For 18 films that contain magnesium, the ionisation energy and minimum direct gap were calculated with r2SCAN, using VASP, and are collected in the following table.

```
crystal           crystal structure    film  ionisation energy (eV)  minimum direct gap (eV)
NaMgF3(001)                    Pnma   5.4 Å                    8.17                     6.53
MgTiO3(001)                    C2/m  12.7 Å                    6.84                     3.40
MgZnSeS(11-20)                  R3m   4.0 Å                    6.56                     3.54
MgZn2Se3(010)                  Imm2  18.3 Å                    6.35                     2.48
MgCdSe2(11-20)                  R3m   6.5 Å                    6.09                     2.48
MgGa2SiN4(100)                I-42m   9.1 Å                    6.09                     0.36
MgZnO2(11-20)                  P3m1   4.9 Å                    5.86                     2.73
MgScGaO4(11-20)                 R3m   4.9 Å                    5.79                     3.61
Mg3ZnCd2Te6(010)                 Cm  13.6 Å                    5.77                     2.27
Mg4Se3S(11-20)                P-6m2   8.9 Å                    5.70                     2.90
Mg2Zn2CdTe5(010)               Imm2   6.7 Å                    5.62                     2.29
Mg5Te3Se2(100)                 C2/m   9.2 Å                    5.43                     2.10
MgTe2(110)                     Pa-3   5.0 Å                    5.22                     1.44
Mg2PCl(11-20)                 P-6m2  13.4 Å                    5.08                     2.02
LiMgAs(110)            half-Heusler  11.0 Å                    4.77                     1.90
MgZn2N2(11-20)                P-3m1   6.6 Å                    4.56                     1.15
MgAl2C2(10-11)                P-3m1   7.9 Å                    3.65                     1.94
Mg2Sn(111)             antifluorite  15.7 Å                    3.41                     1.33
```

The ionisation energy and the minimum direct gap broadly rise together: the crystals with a higher ionisation energy mostly have a larger minimum direct gap. An exception is seen with MgGa2SiN4(100) and Mg5Te3Se2(100): MgGa2SiN4(100) has the higher ionisation energy (6.09 eV against 5.43 eV), yet its minimum direct gap (0.36 eV) is smaller than that of Mg5Te3Se2(100) (2.10 eV).